Computed density and volume per atom of crystals of space group Amm2

Using GPAW 26.7.0 with LDA, we calculated the density and volume per atom of 8 crystals of space group Amm2, and the results are collected in the table.

| crystal | density (g/cm³) | volume per atom (Å³) |
|---|---|---|
| In4As3P | 5.6 | 26.537 |
| Al2Ga2Sb3P | 4.7 | 25.856 |
| Al3GaAsP3 | 3.2 | 20.628 |
| TaWMoP3 | 10.7 | 14.382 |
| TiNbSi4 | 5.0 | 14.024 |
| TiTaSi4 | 6.7 | 14.005 |
| Ir2Ru | 19.9 | 13.538 |
| TiVSi4 | 4.5 | 13.082 |

Here, volume per atom and density show no consistent connection. Dividing mean atomic mass by volume per atom gives density. The factor 1.6605 converts u per Å³ into g/cm³. No monotonic trend in volume per atom appears down the group: TiVSi4 13.082 Å³, TiNbSi4 14.024 Å³, TiTaSi4 14.005 Å³. The 4 crystals that contain phosphorus have a mean volume per atom of 21.851 Å³, the others one of 13.662 Å³. In4As3P has the largest volume per atom in the table, at 26.537 Å³, and TiVSi4 the smallest, at 13.082 Å³. Calculations of this kind do not show whether all of these crystals can be made. Some exist only on paper.